The table lists the density and volume per atom of 6 crystals that contain tantalum, calculated with PET-OMAD-S+D3(BJ) in UPET 0.3.1.

| crystal | density (g/cm³) | volume per atom (Å³) |
|---|---|---|
| Sc2TaVO8 (I-4) | 6.0 | 10.32 |
| TaAlO4 (C2/m) | 6.5 | 11.65 |
| NaTaO3 (P4/mbm) | 7.2 | 11.66 |
| TaNO (C2/m) | 8.8 | 13.23 |
| LaTaO4 (Cmc2_1) | 7.7 | 13.77 |
| Ta3NbO10 (Amm2) | 5.6 | 16.89 |

Of the crystals listed, Ta3NbO10 has the largest volume per atom, 16.89 Å³, and Sc2TaVO8 has the smallest, 10.32 Å³. In this set of crystals, density and volume per atom appear to be unrelated. To obtain the density, divide the mean atomic mass by the volume per atom. If mass is given in u and volume in Å³, the factor 1.6605 converts the result to g/cm³.